Computed band gap and effective hole mass for crystals that contain germanium

This memo covers 6 crystals that contain germanium. Their band gap and effective hole mass come from AM05 calculations run in VASP 6.6.1 and are given in the table that follows.

| crystal | structure | band gap (eV) | hole mass (mₑ) |
|---|---|---|---|
| Ge3SnTe4 | Cm | 0.33 | 0.08 |
| Si5Ge6Sn | C2 | 0.46 | 0.12 |
| Si5Ge | Pmma | 0.49 | 0.20 |
| Zr4PdPt3Ge4 | P-43m | 1.01 | 0.43 |
| Na2GeO3 | Cmc2_1 | 3.17 | 3.47 |
| Si3GeO8 | C2 | 4.69 | 2.46 |

The largest band gap in the table belongs to Si3GeO8, and the smallest band gap belongs to Ge3SnTe4. In most rows, a larger effective hole mass is paired with a larger band gap. Treat this as a tendency, not a rule. A counterexample: Na2GeO3 (effective hole mass 3.47 mₑ, band gap 3.17 eV) and Si3GeO8 (effective hole mass 2.46 mₑ, band gap 4.69 eV). The effective hole mass of Na2GeO3 is larger, yet its band gap is smaller.